Results for crystals that contain iridium: densities of states near the Fermi level

The table lists the densities of states near the Fermi level of 7 crystals that contain iridium, calculated with LAK in VASP. A relaxation with r2SCAN precedes these calculations and supplies the crystal structures. The calculations do not produce the mean atomic mass. It comes directly from the chemical formula.

| crystal | structure | mean atomic mass (u) | DOS within 0.2 eV of the Fermi level (states/eV per atom) |
|---|---|---|---|
| Pd3Ir | C2/c | 127.87 | 1.3 |
| RhIr | Pmmm | 147.56 | 1.1 |
| AlCu6Ir | R-3m | 75.06 | 0.5 |
| V3Ir | Pm-3n | 86.26 | 0.4 |
| Al4GaIr5 | P4/mmm | 113.88 | 0.3 |
| NiIrSi4 | R-3m | 60.54 | 0.2 |
| AlIrBi2O6 | P4/mmm | 73.32 | 0.2 |

Where the mean atomic mass is higher, the density of states near the Fermi level is mostly higher too. Al4GaIr5 departs from this tendency: its mean atomic mass is higher than that of AlCu6Ir (113.88 u against 75.06 u), yet its density of states near the Fermi level is lower (0.3 states/eV per atom against 0.5 states/eV per atom). Averaged over the 3 crystals that contain aluminium, the density of states near the Fermi level is 0.3 states/eV per atom, compared with 0.8 states/eV per atom for the rest.